For 12 crystals that contain barium, the minimum direct gap, volume per atom and effective electron mass were calculated in VASP with r2SCAN. The results are tabulated here.

```
crystal,minimum direct gap (eV),volume per atom (Å³),electron mass (mₑ)
Ba3CaNb2O9 (P6_3/mmc),3.7,15.6,1.08
Ba3Hf2TiO9 (P4/mmm),2.4,13.9,0.76
BaSrTi2O6 (Pmm2),2.5,12.5,0.70
BaCaZrHfO6 (Pm),4.3,14.1,0.66
Ba2SrTi3O9 (Pmm2),2.6,12.6,0.65
BaSc2B2O7 (R32),4.6,17.8,0.64
Ba2SrTi3O9 (Cmmm),2.4,12.5,0.63
Ba3AsPO8 (R3m),5.4,15.3,0.53
BaZrO3 (I4/mcm),3.7,14.9,0.52
Ba2SrTeO6 (R-3),4.4,15.9,0.47
CsBaBr3 (Pnma),5.0,41.8,0.38
Ba2SrSn3O9 (P4/mmm),2.3,13.9,0.21
```

Where the minimum direct gap is larger, the volume per atom is usually larger too. BaSrTi2O6 has a larger minimum direct gap than Ba2SrSn3O9 (2.5 eV against 2.3 eV). Its volume per atom is nevertheless smaller: 12.5 Å³ against 13.9 Å³. Likewise, Ba3AsPO8 has a larger minimum direct gap than BaSc2B2O7 (5.4 eV, 4.6 eV), and still its volume per atom of 15.3 Å³ is smaller than the 17.8 Å³ found for BaSc2B2O7.